Listed below are 17 crystals of space group R3m that contain sulfur together with their shear modulus, elastic constant C12 and density. These values were obtained from calculations with SevenNet-l3i5 performed in SevenNet 0.13.0. These results did not settle which of the crystals could actually be made. Some of them were purely hypothetical.

```
crystal,shear modulus (GPa),C12 (GPa),density (g/cm³)
Li3VTe3S,3,10.27,3.38
V4SeS7,10,31.36,3.78
Hg5Te4S,12,26.68,7.34
MgHgS2,15,40.00,4.79
MgCd3Se3S,16,36.35,4.63
Sn4TeS7,16,19.40,4.45
MgCd3Se2S2,16,37.12,4.45
Zn2Hg3Se2S3,16,40.45,6.38
Zn3Cd2Te2S3,16,40.60,4.88
TiZnCS,16,57.64,3.73
GaHgSbS,16,22.73,6.16
MgGaInS4,17,56.90,3.62
Zn5Hg2TeS6,18,43.75,5.31
Zn5Hg2SeS6,21,44.13,5.27
Zn5Cd2SeS6,22,45.01,4.38
Zn2AlInP2S2,28,40.33,3.75
Zn7SeS6,28,49.28,4.17
```

- A tendency was apparent for the elastic constant C12 to be higher in crystals whose shear modulus was higher.
- An exception to this tendency was Zn2AlInP2S2: its shear modulus was higher than that of TiZnCS (28 GPa against 16 GPa), yet its elastic constant C12 was lower (40.33 GPa against 57.64 GPa).
- The tendency was also broken by Sn4TeS7, whose shear modulus of 16 GPa was higher than the 15 GPa of MgHgS2, even though its elastic constant C12 was lower, at 19.40 GPa compared with 40.00 GPa for MgHgS2.
- Separating the 8 crystals that contain zinc from the others gave a mean elastic constant C12 of 45.15 GPa for the former and 31.20 GPa for the latter.